### How crystals with the Heusler structure differ in lattice parameter a, elastic constant C11, elastic constant C44 and density

Calculations with SevenNet-0 in SevenNet 0.13.0 give the lattice parameter a, elastic constant C11, elastic constant C44 and density of 10 crystals with the Heusler structure, collected in the table below.

| crystal | a (Å) | C11 (GPa) | C44 (GPa) | density (g/cm³) |
|---|---|---|---|---|
| TaW2Mo | 6.423 | 313.83 | 31 | 16.16 |
| TaNbW2 | 6.489 | 309.76 | 23 | 15.59 |
| LiIr2Si | 5.820 | 283.91 | 86 | 14.13 |
| TiBeCo2 | 5.592 | 238.50 | 92 | 6.64 |
| FeCo2Pb | 6.077 | 177.43 | 37 | 11.27 |
| HfNi2Sb | 6.276 | 152.06 | 22 | 11.22 |
| ScZn2Ru | 6.305 | 90.86 | 18 | 7.34 |
| ScCd2Ru | 6.724 | 72.02 | 30 | 8.10 |
| CuAg2Sn | 6.598 | 63.22 | 20 | 9.20 |
| Li2CdSi | 6.332 | 36.12 | 37 | 4.04 |

Where the density is higher, the elastic constant C11 is mostly higher too. Not every pair fits. With a density of 9.20 g/cm³, CuAg2Sn is ahead of TiBeCo2 at 6.64 g/cm³, but its elastic constant C11 of 63.22 GPa is lower than the 238.50 GPa of TiBeCo2.